Band gaps for a set of crystals of space group C2/m

Calculations with RPBE+D3, performed in VASP 6.6.1, provide the band gaps of the 9 crystals of space group C2/m gathered in the following table. Before these calculations, the crystal structures had been relaxed with PBE+D3(BJ). The mean atomic mass simply reflects the formula of each crystal and is not a calculated result.

| crystal | mean atomic mass (u) | band gap (eV) |
|---|---|---|
| CdSbTe3 | 123 | 0.0 |
| ZnCdCl4 | 53 | 3.9 |
| ZnCdBr4 | 83 | 3.0 |
| SnSeS | 77 | 0.8 |
| CdAsTe3 | 114 | 0.0 |
| CdTe3N | 102 | 0.0 |
| LiBiCl4 | 60 | 2.9 |
| As2Se3 | 77 | 0.5 |
| CdPTe3 | 105 | 0.3 |

The 4 crystals that contain tellurium have a mean band gap of 0.1 eV, compared with 2.2 eV for the rest. The mean atomic mass and the band gap broadly move in opposite directions: where the mean atomic mass is higher, the band gap is usually smaller. Among the departures from this tendency is ZnCdBr4. Its mean atomic mass of 83 u exceeds the 77 u of SnSeS, whereas its band gap (3.0 eV) is larger than the 0.8 eV found for SnSeS.